For 10 crystals with the rock-salt structure, the table gives band gap, density and volume per atom. The values come from optPBE-vdW calculations that I run in VASP. The mean atomic mass is taken from the formula, not from the calculations.

```
crystal	band gap (eV)	density (g/cm³)	mean atomic mass (u)	volume per atom (Å³)
MgO	4.73	3.50	20.15	9.560
CdO	0.00	7.76	64.20	13.743
BeO	8.31	3.39	12.51	6.127
CaO	3.71	3.29	28.04	14.153
TiN	0.00	5.31	30.94	9.669
SrO	3.37	4.88	51.81	17.637
VN	0.00	6.11	32.47	8.819
PbO	0.00	10.08	111.60	18.378
ZrN	0.00	7.13	52.62	12.246
BaO	2.16	5.88	76.66	21.660
```

On the whole, the mean atomic mass rises with the volume per atom: where the volume per atom is larger, the mean atomic mass tends to be higher too. Against this tendency, CaO has a larger volume per atom than VN (14.153 Å³ against 8.819 Å³) and yet a lower mean atomic mass (28.04 u against 32.47 u). BeO has the smallest volume per atom, 6.127 Å³, and BaO the largest, 21.660 Å³. With one element going down a group (BeO 6.127 Å³, MgO 9.560 Å³, CaO 14.153 Å³, SrO 17.637 Å³, BaO 21.660 Å³), the volume per atom rises step by step.